# Volume per atom and lattice parameter c of crystals of the CdI2 type

This table holds the volume per atom and lattice parameter c of 13 crystals of the CdI2 type. The numbers come from PET-OMat-S+D3(BJ) calculations run in UPET.

```
crystal,volume per atom (Å³),c (Å)
PbI2,41.8,6.9729
MgI2,33.5,6.8209
MgBr2,26.3,6.2371
VBr2,24.7,5.9909
ZrSe2,24.4,6.0307
HfSe2,24.3,6.0588
SnS2,22.6,5.8146
MgCl2,22.0,5.8080
ZrS2,21.8,5.7044
HfS2,21.5,5.7271
VCl2,20.8,5.5574
PtS2,17.2,4.6899
SiO2,9.3,4.4577
```

Of all crystals in the table, PbI2 has the largest volume per atom (41.8 Å³). SiO2 has the smallest volume per atom (9.3 Å³). Compare the lattice parameter c and volume per atom columns. Mostly, where the lattice parameter c is larger, the volume per atom is larger too. Take HfSe2 and VBr2. The lattice parameter c of HfSe2 is larger (6.0588 Å vs. 5.9909 Å), but its volume per atom is smaller (24.3 Å³ vs. 24.7 Å³). This goes against the trend. In the series MgCl2 22.0 Å³, MgBr2 26.3 Å³, MgI2 33.5 Å³, one element is replaced by the next one down its group. Each time, the volume per atom increases.